This table covers 11 crystals of four elements. For each crystal it gives mean nearest-neighbour distance, maximum atomic spin moment and formation energy, as calculated with PBEsol in the unnamed code.

```json
[
  {"crystal": "BaSrMn2F12", "structure": "R-3m", "mean nearest-neighbour distance (Å)": 1.92, "max. spin moment of an atom (μB)": 2.5, "formation energy (eV/atom)": -3.025},
  {"crystal": "HfTiV2O8", "structure": "Pmmm", "mean nearest-neighbour distance (Å)": 1.94, "max. spin moment of an atom (μB)": 0.8, "formation energy (eV/atom)": -2.785},
  {"crystal": "MnCd2SiO6", "structure": "Fm-3m", "mean nearest-neighbour distance (Å)": 1.95, "max. spin moment of an atom (μB)": 2.3, "formation energy (eV/atom)": -1.598},
  {"crystal": "Gd3YCu2O8", "structure": "Amm2", "mean nearest-neighbour distance (Å)": 2.10, "max. spin moment of an atom (μB)": 6.8, "formation energy (eV/atom)": -2.726},
  {"crystal": "CrMoSi2S2", "structure": "P2/m", "mean nearest-neighbour distance (Å)": 2.30, "max. spin moment of an atom (μB)": 0.9, "formation energy (eV/atom)": -0.134},
  {"crystal": "TiNb2VS8", "structure": "Cm", "mean nearest-neighbour distance (Å)": 2.31, "max. spin moment of an atom (μB)": 0.7, "formation energy (eV/atom)": -0.926},
  {"crystal": "MnFe3CoNi3", "structure": "Amm2", "mean nearest-neighbour distance (Å)": 2.42, "max. spin moment of an atom (μB)": 3.1, "formation energy (eV/atom)": 0.074},
  {"crystal": "TiTa2NbCo8", "structure": "R3m", "mean nearest-neighbour distance (Å)": 2.45, "max. spin moment of an atom (μB)": 0.2, "formation energy (eV/atom)": -0.269},
  {"crystal": "Ca2Eu2As2O", "structure": "Cmm2", "mean nearest-neighbour distance (Å)": 2.59, "max. spin moment of an atom (μB)": 6.8, "formation energy (eV/atom)": -1.717},
  {"crystal": "Mn3Au2PtSb3", "structure": "P3m1", "mean nearest-neighbour distance (Å)": 2.69, "max. spin moment of an atom (μB)": 4.1, "formation energy (eV/atom)": -0.017},
  {"crystal": "LiDy4MnCd2", "structure": "R-3m", "mean nearest-neighbour distance (Å)": 3.09, "max. spin moment of an atom (μB)": 4.6, "formation energy (eV/atom)": -0.066}
]
```

The mean nearest-neighbour distance is largest for LiDy4MnCd2 (3.09 Å). It is smallest for BaSrMn2F12 (1.92 Å). The mean nearest-neighbour distance and the formation energy tend to rise together in this table. One exception is Ca2Eu2As2O. Its mean nearest-neighbour distance of 2.59 Å exceeds the 2.30 Å of CrMoSi2S2. Its formation energy, -1.717 eV/atom, is nevertheless lower than the -0.134 eV/atom of CrMoSi2S2. The comparison of LiDy4MnCd2 with MnFe3CoNi3 gives one more exception. The mean nearest-neighbour distance is 3.09 Å for LiDy4MnCd2 and 2.42 Å for MnFe3CoNi3, so LiDy4MnCd2 has the larger value. The formation energy is -0.066 eV/atom for LiDy4MnCd2 and 0.074 eV/atom for MnFe3CoNi3, which makes it lower for LiDy4MnCd2. The mean nearest-neighbour distance hardly separates BaSrMn2F12 (1.92 Å) from MnCd2SiO6 (1.95 Å). The formation energy does, at -3.025 eV/atom against -1.598 eV/atom.